### Table of Fermi velocity and mean nearest-neighbour distance for crystals of space group P6/mmm

This table holds 10 crystals of space group P6/mmm. Its columns give the Fermi velocity and mean nearest-neighbour distance. All values came from PBE calculations in SIESTA 5.4.2.

| crystal | mean Fermi velocity (×10⁵ m/s) | mean nearest-neighbour distance (Å) |
|---|---|---|
| VB2 | 4.83 | 1.93 |
| LaCu2 | 5.37 | 2.72 |
| CaZn2 | 5.98 | 2.78 |
| LuB2 | 6.96 | 2.12 |
| NbB2 | 8.08 | 2.02 |
| ScP2 | 8.18 | 2.56 |
| MgB2 | 8.31 | 2.03 |
| TaB2 | 8.51 | 2.01 |
| LiCu2 | 9.99 | 2.44 |
| In2Ag | 11.47 | 3.04 |

We looked for a link between mean nearest-neighbour distance and Fermi velocity. The table showed none that was clear. Consider VB2 4.83 ×10⁵ m/s, NbB2 8.08 ×10⁵ m/s, TaB2 8.51 ×10⁵ m/s. Only one element changed, moving down a group. The Fermi velocity increased every time.